**Calculated defect formation energy and maximum shift of a host atom of point defects in crystals that contain niobium**

For 12 point defects in crystals that contain niobium, the table gives the defect formation energy and maximum shift of a host atom as obtained from r2SCAN calculations carried out with the unnamed code.

```
crystal	crystal structure	defect	defect formation energy (eV)	max. shift of a host atom (Å)
NbWTe4	–	Nb-on-Te antisite (next to 2 Nb and 1 W), sheet, cell of 36 atoms	2.3	0.3
ScNbPb2O6	Amm2	O vacancy (next to 2 Sc), cell of 29 atoms	5.2	0.2
TaNb3AsP3	Cm	P-on-Nb antisite (site 1 of 3), cell of 24 atoms	4.4	0.1
TaNbSi2C4	P3m1	C vacancy (next to 3 Si and 1 Ta), cell of 31 atoms	2.3	0.3
TiNbGe4	F222	Nb vacancy, cell of 35 atoms	2.7	0.2
Hf3NbC4	R-3m	Hf vacancy (site 2 of 2), cell of 31 atoms	9.2	0.1
NbVO5	Cm	Nb-on-V antisite, cell of 28 atoms	-1.4	0.2
TaNbAl6	Cmmm	Ta-on-Al antisite (site 2 of 3), cell of 32 atoms	1.8	0.0
TiTaNb2C4	P2/m	Ti vacancy, cell of 31 atoms	5.7	0.1
Nb4P3C	P3m1	C vacancy (site 2 of 2), cell of 47 atoms	2.0	0.2
TiNb3N4	P-6m2	Ti vacancy, cell of 31 atoms	3.2	0.1
Nb2PtIrMo4	Pm	Mo-on-Nb antisite (site 2 of 2), cell of 32 atoms	0.6	0.1
```

Knowing the defect formation energy of a crystal in this table tells us little about its maximum shift of a host atom. Among the entries, 4 crystals contain carbon. Their defect formation energy averages 4.8 eV, while the others average 2.4 eV. The highest defect formation energy in the table belongs to the Hf vacancy in Hf3NbC4 (9.2 eV), the lowest to the Nb-on-V antisite in NbVO5 (-1.4 eV). The defect energies refer to atoms exchanged with the pure elements, and the defects themselves are neutral.